Below are the mean nearest-neighbour distance and band gap for 16 crystals of four elements, calculated with AM05 as implemented in SIESTA.

```
crystal     structure  mean nearest-neighbour distance (Å)  band gap (eV)
TiNb2NiCu6       P4mm                                2.496           0.00
NaSc2HgTe4     P4/mmm                                2.985           0.00
ZrTiNbN3         P3m1                                2.173           0.00
Cd2CuAuPb2       F222                                2.853           0.00
TaNb2CN2           Cm                                2.215           0.00
MgZn2Hg2O5       C2/m                                2.134           0.00
Sr2TaSnO6      P4/mmm                                2.180           0.00
Ga4SbAsP2          Pm                                2.426           0.29
GaIn4BN6           P3                                1.878           0.32
YGaIn4N6           P3                                2.095           0.79
HfNb2GeO8          Cm                                1.943           1.20
Li3AgH8N4         I-4                                1.328           1.77
Sc2TaNbO8        Immm                                1.992           2.12
ZrHfTi2O8        Amm2                                1.981           2.37
Sr2TiSnO6       Fm-3m                                2.132           3.09
LaLuNb2O8         I-4                                1.964           3.77
```

The mean nearest-neighbour distance spans from 1.328 Å for Li3AgH8N4 up to 2.985 Å for NaSc2HgTe4. On the whole, a larger band gap goes along with a smaller mean nearest-neighbour distance in this set. This does not hold for Sr2TiSnO6 and GaIn4BN6: the band gap of Sr2TiSnO6 is larger (3.09 eV compared with 0.32 eV), but its mean nearest-neighbour distance is larger, 2.132 Å against 1.878 Å. Likewise, the band gap of Ga4SbAsP2 is larger than that of MgZn2Hg2O5 (0.29 eV compared with 0.00 eV), although its mean nearest-neighbour distance (2.426 Å) is larger than the 2.134 Å found for MgZn2Hg2O5.